# Crystals that contain aluminium: Debye temperature and Young's modulus

PBEsol calculations in the unnamed code supply the Debye temperature and Young's modulus for the 15 crystals that contain aluminium of this table.

| crystal | structure | elastic Debye temperature (K) | Young's modulus (GPa) |
|---|---|---|---|
| NbAl2W5 | P-4m2 | 418 | 357.47 |
| ZnAlSeN | R3m | 421 | 129.09 |
| ThAl2Pt | Cmcm | 255 | 115.22 |
| TiNbAl2Ru4 | R-3m | 485 | 284.93 |
| Al2GaB3As6 | P3m1 | 440 | 141.26 |
| AlFe7 | I4/mmm | 518 | 240.60 |
| AlCo2Mo | P4/mmm | 600 | 359.91 |
| TiAlAg2 | P4mm | 335 | 127.84 |
| YAlO3 | Imma | 673 | 264.94 |
| AlInSe2 | C2/c | 182 | 32.57 |
| TaAl2Ru | I4/mmm | 325 | 145.18 |
| Nb3AlCu2 | P4/mmm | 398 | 182.25 |
| NaLiAl2S4 | C222_1 | 295 | 33.02 |
| TiAlCuRh | P4mm | 431 | 185.12 |
| Al4In2Sb4AsP | Cm | 264 | 68.97 |

Where the Young's modulus is higher, the Debye temperature is usually higher as well. Compared with Al2GaB3As6, NbAl2W5 has the higher Young's modulus (357.47 GPa against 141.26 GPa) and still the lower Debye temperature (418 K against 440 K).